# Crystals of space group C2/m that contain indium: calculated mean nearest-neighbour distance and band gap

Calculated values only: mean nearest-neighbour distance and band gap of 17 crystals of space group C2/m that contain indium, obtained with SIESTA 5.4.2 at the PBEsol level.

<table>
<tr><th>crystal</th><th>mean nearest-neighbour distance (Å)</th><th>band gap (eV)</th></tr>
<tr><td>Al3InO6</td><td>1.85</td><td>3.138</td></tr>
<tr><td>GaInO3</td><td>1.92</td><td>1.377</td></tr>
<tr><td>In4SiO8</td><td>1.98</td><td>0.923</td></tr>
<tr><td>GaInAu2O4</td><td>2.05</td><td>0.000</td></tr>
<tr><td>LaInAu2O4</td><td>2.08</td><td>1.246</td></tr>
<tr><td>Sr2TaInO6</td><td>2.10</td><td>3.831</td></tr>
<tr><td>Sc2AlInN4</td><td>2.17</td><td>1.551</td></tr>
<tr><td>Sc2AlIn2N5</td><td>2.18</td><td>1.505</td></tr>
<tr><td>LaSc4InN6</td><td>2.20</td><td>0.816</td></tr>
<tr><td>YSc4InN6</td><td>2.22</td><td>0.714</td></tr>
<tr><td>Y2ScInN4</td><td>2.34</td><td>0.824</td></tr>
<tr><td>GaInS3</td><td>2.44</td><td>0.175</td></tr>
<tr><td>Li4AlIn2As</td><td>2.70</td><td>0.000</td></tr>
<tr><td>Li8AlGaIn4As2</td><td>2.73</td><td>0.000</td></tr>
<tr><td>In2Au3</td><td>2.80</td><td>0.000</td></tr>
<tr><td>Al5In2</td><td>2.81</td><td>0.000</td></tr>
<tr><td>MgAl10In</td><td>2.83</td><td>0.000</td></tr>
</table>

At 2.83 Å, the mean nearest-neighbour distance of MgAl10In is the largest in the set, while Al3InO6 sits at the bottom with 1.85 Å. Crystals with a larger band gap mostly have a smaller mean nearest-neighbour distance, though not in every case. Not every pair fits. Y2ScInN4 has 0.824 eV for the band gap and GaInAu2O4 has 0.000 eV, but the mean nearest-neighbour distance of Y2ScInN4 (2.34 Å) is larger than that of GaInAu2O4 (2.05 Å).